The table below lists the substitution energy and distance to the site's neighbours of 14 antimony-doped crystals, as I calculated them with PET-MAD-S 1.6 in UPET 0.3.1.

\begin{tabular}{lrrrr}
\hline
crystal & crystal structure & defect & substitution energy (eV) & mean distance to neighbours (Å) \\
\hline
WSiGe & I4mm & Sb-doped, cell of 27 atoms & 1.671 & 2.7360 \\
InPd5As & P4/mmm & Sb-doped, cell of 28 atoms & 0.291 & 2.5968 \\
W2Si3Ge & P2/m & Sb-doped, cell of 24 atoms & 1.850 & 2.7321 \\
SiGe3 & R3m & Sb-doped, cell of 64 atoms & 0.721 & 2.6234 \\
SiSnC & P3m1 & Sb-doped, cell of 24 atoms & 0.923 & 2.1954 \\
SrSi2 & P4\_332 & Sb-doped, cell of 24 atoms & 0.220 & 2.6793 \\
Sn4As3 & R-3m & Sb-doped, cell of 28 atoms & 0.255 & 3.0192 \\
GaIn3As4 & R3m & Sb-doped, cell of 32 atoms & 0.622 & 2.7051 \\
Si4SnC5 & P3m1 & Sb-doped, cell of 40 atoms & 3.167 & 2.0893 \\
MgZnO2 & P3m1 & Sb-doped, cell of 32 atoms & 5.995 & 2.1617 \\
Nb3S4 & P6\_3/m & Sb-doped, cell of 28 atoms & 4.378 & 2.8262 \\
ZnSiAs2 & R3m & Sb-doped, cell of 28 atoms & 2.618 & 2.7102 \\
ZnTe & zinc blende & Sb-doped, cell of 32 atoms & 1.402 & 2.5703 \\
NiSi2 & fluorite & Sb-doped, cell of 24 atoms & 2.257 & 2.4496 \\
\hline
\end{tabular}

The substitution energy ranges from 0.220 eV for Sb-doped SrSi2 to 5.995 eV for Sb-doped MgZnO2. The distance to the site's neighbours and the substitution energy do not appear to be related in any clear way here. A mean substitution energy of 3.338 eV is found for the 3 crystals that contain zinc, against 1.487 eV for the remaining ones. For the neutral defects listed, the energies are relative to the pure elements, with which atoms are exchanged.